### Calculated values of minimum direct gap and formation energy across crystals of three elements

We compute the minimum direct gap and formation energy of 7 crystals of three elements with PBE, using GPAW, and collect the results in the table below. Unlike the other columns, the mean atomic mass is not a calculated result. It follows from the formula alone.

| crystal | structure | mean atomic mass (u) | minimum direct gap (eV) | formation energy (eV/atom) |
|---|---|---|---|---|
| BaAg2S2 | P-3m1 | 83.44 | 0.85 | -0.8805 |
| PbTiO3 | R3m | 60.61 | 2.49 | -2.2744 |
| SrSnSe2 | R-3m | 91.07 | 1.07 | -1.2024 |
| K3As5O9 | P31m | 37.41 | 3.05 | -1.3989 |
| Na5ICl4 | P4/mmm | 38.36 | 2.85 | -1.5673 |
| Sc2Si2O7 | C2/m | 23.46 | 4.49 | -3.1120 |
| MgZnTe2 | R3m | 86.22 | 1.28 | -0.6550 |

The mean atomic mass and the minimum direct gap run in opposite directions: where the mean atomic mass is higher, the minimum direct gap is usually smaller. SrSnSe2 and BaAg2S2 illustrate a departure: the mean atomic mass is 91.07 u for SrSnSe2 and 83.44 u for BaAg2S2, but the minimum direct gap of SrSnSe2 (1.07 eV) is larger than that of BaAg2S2 (0.85 eV). We split the table into the 3 crystals that contain oxygen and the others. Their mean minimum direct gap is 3.34 eV and 1.51 eV, respectively.